Volume per atom and density in a set of crystals of space group P6/mmm that contain germanium

The table below lists volume per atom and density for 8 crystals of space group P6/mmm that contain germanium, calculated with PET-MAD-S 1.6 in UPET. Unlike the other columns, the mean atomic mass is taken from the formula rather than calculated.

| crystal | mean atomic mass (u) | volume per atom (Å³) | density (g/cm³) |
|---|---|---|---|
| MoGe | 84 | 17.8 | 7.846 |
| YGe2 | 78 | 21.4 | 6.060 |
| Ca2PtGe3 | 82 | 28.8 | 4.742 |
| LaIr3Ge2 | 143 | 17.8 | 13.380 |
| ZrCo6Ge6 | 68 | 12.9 | 8.730 |
| Sr2PtGe3 | 98 | 34.1 | 4.769 |
| HfCo6Ge6 | 74 | 12.8 | 9.675 |
| Ba2PtGe3 | 115 | 43.3 | 4.397 |

There is a tendency for the density to go down as the volume per atom goes up, with some exceptions. The tendency does not hold for LaIr3Ge2 and ZrCo6Ge6. Although LaIr3Ge2 has the larger volume per atom, 17.8 Å³ compared with 12.9 Å³, its density of 13.380 g/cm³ is higher than the 8.730 g/cm³ of ZrCo6Ge6. Density is mean atomic mass divided by volume per atom. For LaIr3Ge2 the volume per atom is larger than for ZrCo6Ge6, but the mean atomic mass is 143 u compared with 68 u. The heavier atoms are therefore what makes LaIr3Ge2 the denser crystal.